# Crystals that contain tin: maximum zone-centre phonon frequency without LO shift and density

The maximum zone-centre phonon frequency without LO shift and density of 7 crystals that contain tin fill the table below. None of these numbers is measured. SevenNet 0.13.0 computes them all with SevenNet-l3i5.

```
crystal,structure,"max. phonon at Γ, no LO shift (cm⁻¹)",density (g/cm³)
Ca3SnO,Pm-3m,283,3.7
ZnSnAsP,I2_12_12_1,297,4.9
Si2Sn3C,I-4m2,427,5.0
Si2GeSnO8,Imm2,870,5.4
BaTi2SnO6,Amm2,625,5.5
Hf2Sn3O10,R-3m,564,8.6
MnRu5Sn6,C2/m,233,8.9
```

The density ranges from 3.7 g/cm³ for Ca3SnO up to 8.9 g/cm³ for MnRu5Sn6. In these crystals, the maximum zone-centre phonon frequency without LO shift does not follow the density in any clear way. Such calculations cannot tell whether all of these crystals can be made. A few of them exist only on paper.